We used the unnamed code with PBEsol to calculate the mean nearest-neighbour distance, longitudinal speed of sound, Young's modulus and Debye temperature of 13 crystals of four elements. The table shows the values.

| crystal | structure | mean nearest-neighbour distance (Å) | longitudinal speed of sound (km/s) | Young's modulus (GPa) | elastic Debye temperature (K) |
|---|---|---|---|---|---|
| Ta2NbVN4 | Pmm2 | 2.16 | 7.653 | 595 | 702 |
| Ta2NbVC2 | P3m1 | 2.13 | 6.049 | 316 | 466 |
| BaSrHf2O6 | Amm2 | 2.23 | 5.950 | 239 | 473 |
| Sr2HfPbO6 | Fm-3m | 2.23 | 5.674 | 185 | 420 |
| FeCoRuGe | R-3m | 2.47 | 5.572 | 165 | 360 |
| Ga6Sb2AsP3 | Pm | 2.41 | 4.997 | 104 | 337 |
| Ga2Cu2TeS3 | C2 | 2.31 | 4.925 | 89 | 317 |
| Zn2In2Se3S | P4/mmm | 2.74 | 4.335 | 89 | 281 |
| AlTlAsP | Pmm2 | 2.47 | 4.306 | 80 | 267 |
| AlGa2In2Sb5 | I-4m2 | 2.70 | 3.895 | 65 | 229 |
| Mg3Zn3Se2S4 | P3m1 | 2.39 | 5.126 | 59 | 300 |
| Cs2BiSbTe4 | C2/m | 3.26 | 2.841 | 38 | 156 |
| Cs2AuPBr6 | P4/mmm | 2.81 | 2.999 | 36 | 171 |

The mean nearest-neighbour distance is largest for Cs2BiSbTe4 and smallest for Ta2NbVC2. Where the longitudinal speed of sound is higher, the mean nearest-neighbour distance is usually smaller. FeCoRuGe and Ga2Cu2TeS3 go against this tendency. The longitudinal speed of sound of FeCoRuGe is higher (5.572 km/s against 4.925 km/s), yet its mean nearest-neighbour distance is larger (2.47 Å against 2.31 Å).